Table of transverse speed of sound, shear modulus and formation energy for crystals that contain rhenium

This memo covers 15 crystals that contain rhenium. For each one the table gives the transverse speed of sound, shear modulus and formation energy, calculated with PET-OMat-S in UPET.

```
crystal,transverse speed of sound (km/s),shear modulus (GPa),formation energy (eV/atom)
TaRe2WP4 (Amm2),3.0,111.46,-0.41
Li12ReMoN8 (P-4m2),4.3,68.39,-0.75
NiReP (P-62m),2.8,100.97,-0.28
LuAlNiRe (F-43m),1.9,40.92,-0.05
GaHgRe2 (P4/mmm),1.4,33.56,0.70
TiTaRe2 (P4mm),2.6,105.56,-0.22
AlRe2B2 (Cmmm),3.1,123.67,-0.21
TaRe2 (CdI2 type),2.5,120.35,-0.06
ZnNi2Re (Pmmm),2.4,72.90,-0.01
TiReSnTe6 (Cm),1.4,12.12,-0.24
V2ReW (Heusler),2.7,99.50,-0.24
Zn2AuRe (P4/mmm),1.5,30.55,0.10
Cr3Re (P4/mmm),3.3,123.56,0.03
ScRe2SiC (Cmcm),2.4,58.30,-0.35
Re7W (Pmmm),2.6,139.11,0.10
```

I see a tendency for the shear modulus to follow the transverse speed of sound: where the transverse speed of sound is higher, the shear modulus is mostly higher too. I find that Li12ReMoN8 and Re7W break the tendency. Li12ReMoN8 has the higher transverse speed of sound (4.3 km/s to 2.6 km/s), while its shear modulus, 68.39 GPa, is lower than that of Re7W, 139.11 GPa.